This section treats 17 point defects in crystals that contain silicon. The table gives their distance to the site's neighbours and change in volume per atom, each computed with PET-OMat-S+D3(BJ) in UPET.

| crystal | crystal structure | defect | mean distance to neighbours (Å) | change in volume (%) |
|---|---|---|---|---|
| Si3Ge4Pb | Pm | 16.7% Bi | 2.776 | 4.8 |
| Ti2PdPtSi2 | Pmn2_1 | Ga-doped, cell of 24 atoms | 2.603 | 0.8 |
| SrSi2 | P4_332 | Ge-doped, cell of 24 atoms | 2.431 | 0.7 |
| SiGe | Pmna | 6.25% P, −3% biaxial strain in the (001) plane | 2.359 | −0.4 |
| SiGeN2O | P2_1 | 25% S | 2.323 | 14.0 |
| Si3Ge3N8 | Cc | S-doped, cell of 28 atoms | 2.179 | 4.3 |
| ZnAg2SiO4 | Pc | S-doped, cell of 32 atoms | 2.147 | 2.6 |
| SiGe3O8 | C2/m | 16.7% Bi | 2.140 | 7.5 |
| SnSiO4 | I4_1/amd | 16.7% Ta | 2.123 | −1.0 |
| SiO2 | P4_12_12 | 6.25% F | 2.099 | 7.8 |
| Si4SnC5 | R3m | Ga-doped, cell of 40 atoms | 1.988 | −1.5 |
| TiSiC2 | P3m1 | 12.5% V, +2% biaxial strain in the (0001) plane | 1.970 | −0.7 |
| Si3GeO8 | Immm | Ga-doped, cell of 48 atoms | 1.928 | 0.9 |
| Si2N2O | Cmc2_1 | Ga-doped, cell of 30 atoms | 1.874 | 1.8 |
| NaLiSi2Ge2N6 | Cm | 5.56% C | 1.852 | 0.9 |
| Si2GeN4 | Pm | 12.5% C | 1.831 | 2.1 |
| SiCO4 | P2_1 | B-doped, cell of 24 atoms | 1.480 | 3.5 |

Si3Ge4Pb with 16.7% Bi shows the largest distance to the site's neighbours in the table (2.776 Å), while B-doped SiCO4 shows the smallest (1.480 Å). The data reveal no systematic link between the distance to the site's neighbours and the change in volume per atom. Consider SiGe with 6.25% P and SiGeN2O with 25% S. Their distance to the site's neighbours nearly coincides at 2.359 Å and 2.323 Å, while the change in volume per atom takes the distinct values −0.4 % and 14.0 %. A mean distance to the site's neighbours of 1.813 Å characterizes the 3 crystals that contain carbon, compared with 2.190 Å for the others.